**Volume per atom and degree of spin polarisation near the Fermi level of crystals of three elements**

The table below gives the calculated volume per atom and degree of spin polarisation near the Fermi level of 12 crystals of three elements, obtained with LDA in the unnamed plane-wave code. The mean atomic mass column is derived from the formula and is not a result of the runs.

<table>
<tr><th>crystal</th><th>mean atomic mass (u)</th><th>volume per atom (Å³)</th><th>degree of spin polarisation (%)</th></tr>
<tr><td>HfVO4 (P-4m2)</td><td>48.90</td><td>9.700</td><td>97.0</td></tr>
<tr><td>Co4Ni3Cu (Pmmm)</td><td>59.42</td><td>10.155</td><td>71.9</td></tr>
<tr><td>NbVO4 (Cmmm)</td><td>34.64</td><td>10.470</td><td>71.6</td></tr>
<tr><td>TaVO4 (Cmmm)</td><td>49.31</td><td>10.562</td><td>85.4</td></tr>
<tr><td>MnAlCo2 (Heusler)</td><td>49.95</td><td>10.767</td><td>92.2</td></tr>
<tr><td>MnGaCo2 (Heusler)</td><td>60.63</td><td>10.809</td><td>83.4</td></tr>
<tr><td>BaFeO3 (cubic perovskite)</td><td>48.23</td><td>11.351</td><td>27.4</td></tr>
<tr><td>Mn4Co3Pt (P4/mmm)</td><td>73.95</td><td>11.510</td><td>41.0</td></tr>
<tr><td>Mn2CoPd (Pmmm)</td><td>68.81</td><td>11.647</td><td>0.2</td></tr>
<tr><td>MnNiS2 (R-3m)</td><td>44.44</td><td>13.138</td><td>4.3</td></tr>
<tr><td>CoCuAg2 (P4/mmm)</td><td>84.55</td><td>13.336</td><td>67.6</td></tr>
<tr><td>NbMnGe (P-62m)</td><td>73.49</td><td>13.727</td><td>19.7</td></tr>
</table>

In most cases a crystal with a larger volume per atom has a lower degree of spin polarisation near the Fermi level. Compare MnAlCo2 and Co4Ni3Cu: 10.767 Å³ against 10.155 Å³ for the volume per atom, but 92.2 % against 71.9 % for the degree of spin polarisation near the Fermi level, so the degree of spin polarisation near the Fermi level of MnAlCo2 is higher despite its larger volume per atom. A second case of this kind involves MnGaCo2 and NbVO4: with a volume per atom of 10.809 Å³ against 10.470 Å³, MnGaCo2 has the larger volume per atom of the two, but a degree of spin polarisation near the Fermi level of 83.4 %, which is higher than the 71.6 % found for NbVO4. The mean degree of spin polarisation near the Fermi level is 84.7 % for the 3 crystals that contain vanadium and 45.3 % for the others. Of these crystals, HfVO4 has the highest degree of spin polarisation near the Fermi level, at 97.0 %, whilst Mn2CoPd has the lowest degree of spin polarisation near the Fermi level, at 0.2 %.

With LDA, volumes are generally slightly smaller than measured ones, so densities are slightly overestimated.